**Density of states near the Fermi level, Fermi velocity, degree of spin polarisation near the Fermi level and net spin moment per atom of crystals of space group P4/mmm: calculated values**

I calculated the density of states near the Fermi level, Fermi velocity, degree of spin polarisation near the Fermi level and net spin moment per atom of 9 crystals of space group P4/mmm with LDA (VWN), using FLEUR, and the values are collected below. The crystal structures had been relaxed with PBE before these calculations.

```json
[
  {"crystal": "CoNiPd2", "DOS within 0.2 eV of the Fermi level (states/eV per atom)": 1.6, "mean Fermi velocity (×10⁵ m/s)": 2.213, "degree of spin polarisation (%)": 79.9, "net moment per atom (μB)": 0.8},
  {"crystal": "NiSnPF", "DOS within 0.2 eV of the Fermi level (states/eV per atom)": 1.1, "mean Fermi velocity (×10⁵ m/s)": 2.230, "degree of spin polarisation (%)": 77.7, "net moment per atom (μB)": 0.2},
  {"crystal": "Mn2ZnCu", "DOS within 0.2 eV of the Fermi level (states/eV per atom)": 1.0, "mean Fermi velocity (×10⁵ m/s)": 2.378, "degree of spin polarisation (%)": 60.6, "net moment per atom (μB)": 1.6},
  {"crystal": "CoCu3", "DOS within 0.2 eV of the Fermi level (states/eV per atom)": 0.9, "mean Fermi velocity (×10⁵ m/s)": 2.988, "degree of spin polarisation (%)": 62.0, "net moment per atom (μB)": 0.4},
  {"crystal": "Ti2MnFe", "DOS within 0.2 eV of the Fermi level (states/eV per atom)": 0.8, "mean Fermi velocity (×10⁵ m/s)": 3.167, "degree of spin polarisation (%)": 14.0, "net moment per atom (μB)": 0.1},
  {"crystal": "Mn2ZnAg", "DOS within 0.2 eV of the Fermi level (states/eV per atom)": 0.9, "mean Fermi velocity (×10⁵ m/s)": 3.232, "degree of spin polarisation (%)": 68.3, "net moment per atom (μB)": 1.7},
  {"crystal": "Fe3Co", "DOS within 0.2 eV of the Fermi level (states/eV per atom)": 0.6, "mean Fermi velocity (×10⁵ m/s)": 3.520, "degree of spin polarisation (%)": 4.0, "net moment per atom (μB)": 2.3},
  {"crystal": "Mn2ZnAu", "DOS within 0.2 eV of the Fermi level (states/eV per atom)": 0.7, "mean Fermi velocity (×10⁵ m/s)": 3.757, "degree of spin polarisation (%)": 47.7, "net moment per atom (μB)": 1.8},
  {"crystal": "Co2IrRu", "DOS within 0.2 eV of the Fermi level (states/eV per atom)": 1.4, "mean Fermi velocity (×10⁵ m/s)": 3.767, "degree of spin polarisation (%)": 0.7, "net moment per atom (μB)": 0.4}
]
```

Broadly, the degree of spin polarisation near the Fermi level falls as the Fermi velocity rises across the table, though not in every case. Mn2ZnAg and Mn2ZnCu go against this. Mn2ZnAg has the higher Fermi velocity of the two (3.232 ×10⁵ m/s against 2.378 ×10⁵ m/s), but its degree of spin polarisation near the Fermi level of 68.3 % is higher than the 60.6 % of Mn2ZnCu. Co2IrRu has the highest Fermi velocity in the table (3.767 ×10⁵ m/s), and CoNiPd2 has the lowest Fermi velocity (2.213 ×10⁵ m/s). I see a steady rise in the Fermi velocity along Mn2ZnCu 2.378 ×10⁵ m/s, Mn2ZnAg 3.232 ×10⁵ m/s, Mn2ZnAu 3.757 ×10⁵ m/s, a series in which one element moves down its group.